The table lists the electron affinity, band gap, surface energy and ionisation energy of 8 films that contain phosphorus, calculated with PBE in SIESTA.

| crystal | crystal structure | film | electron affinity (eV) | band gap (eV) | surface energy (J/m²) | ionisation energy (eV) |
|---|---|---|---|---|---|---|
| GaP(11-20) | wurtzite | 3.9 Å | 3.7 | 2.01 | 0.6 | 5.678 |
| AlP(10-10) | wurtzite | 13.5 Å | 3.8 | 1.75 | 0.8 | 5.500 |
| InP(10-10) | wurtzite | 10.9 Å | 4.0 | 1.05 | 0.5 | 5.039 |
| CaCuP(11-20) | P6_3/mmc | 6.1 Å | 3.3 | 0.49 | 1.3 | 3.785 |
| AlB2P3(11-20) | P3m1 | 8.5 Å | 4.5 | 0.47 | 0.9 | 5.015 |
| Al4GaP5(100) | I-4m2 | 5.8 Å | 5.0 | 0.41 | 1.0 | 5.365 |
| Cs4PBr(11-20) | R-3m | 9.4 Å | 0.6 | 0.27 | 0.2 | 0.880 |
| SrCa2BiP(110) | P4/mmm | 12.3 Å | 2.9 | 0.25 | 0.5 | 3.170 |

Where the band gap is larger, the ionisation energy is usually higher as well. CaCuP(11-20) runs against this: its band gap is larger than that of Al4GaP5(100) (0.49 eV against 0.41 eV), yet its ionisation energy is lower (3.785 eV against 5.365 eV).